Table: change in volume per atom and distance to the site's neighbours for point defects in crystals that contain gallium

The following table gives the change in volume per atom and distance to the site's neighbours of 14 point defects in crystals that contain gallium. Every value in it was calculated with PBE in VASP.

| crystal | crystal structure | defect | change in volume (%) | mean distance to neighbours (Å) |
|---|---|---|---|---|
| AlGa5Sb6 | P3m1 | Pb-doped, cell of 36 atoms | 2.2 | 2.952 |
| Sc3GaN4 | P4/mmm | 25% Si | 22.7 | 2.803 |
| Al5GaAs6 | Cm | 10% Pb | 3.4 | 2.785 |
| V3Ga | Pm-3n | Cd-doped, cell of 32 atoms | 1.3 | 2.780 |
| ScGaN2 | R-3m | 25% Si | 16.7 | 2.762 |
| Ga2SbAs | P-4m2 | In-doped, cell of 32 atoms | 1.4 | 2.735 |
| Ga2SbP | R3m | 12.5% S | 1.3 | 2.570 |
| Ga4SbAsP2 | P3m1 | 6.25% Hg | 0.8 | 2.566 |
| Al3Ga3SbAs5 | P3m1 | Zn-doped, cell of 48 atoms | -0.4 | 2.485 |
| GaIn3N4 | P3m1 | 25% C | 1.6 | 2.219 |
| GaN | wurtzite | In-doped, cell of 36 atoms | 1.8 | 2.133 |
| ScAl2GaN4 | Pm | 6.25% O, +1.6% biaxial strain in the (001) plane | 0.1 | 2.050 |
| Al5GaN6 | Cm | C-doped, cell of 36 atoms | 1.0 | 1.974 |
| GaAlN2 | P3m1 | Ge-doped, cell of 48 atoms | 1.2 | 1.959 |

If we sort the table by change in volume per atom, Zn-doped Al3Ga3SbAs5 comes at one end with -0.4 % and Sc3GaN4 with 25% Si at the other with 22.7 %. As a rough rule, the larger the distance to the site's neighbours, the larger the change in volume per atom, with some exceptions. I would point to Zn-doped Al3Ga3SbAs5 and Ge-doped GaAlN2 as a case that goes against this. Although Zn-doped Al3Ga3SbAs5 has the larger distance to the site's neighbours (2.485 Å, compared with 1.959 Å), its change in volume per atom (-0.4 %) is smaller than that of Ge-doped GaAlN2 (1.2 %). Cd-doped V3Ga and In-doped GaN break the tendency too. I get a larger distance to the site's neighbours for Cd-doped V3Ga (2.780 Å, compared with 2.133 Å for In-doped GaN), but the change in volume per atom of Cd-doped V3Ga is smaller, at 1.3 % compared with 1.8 %.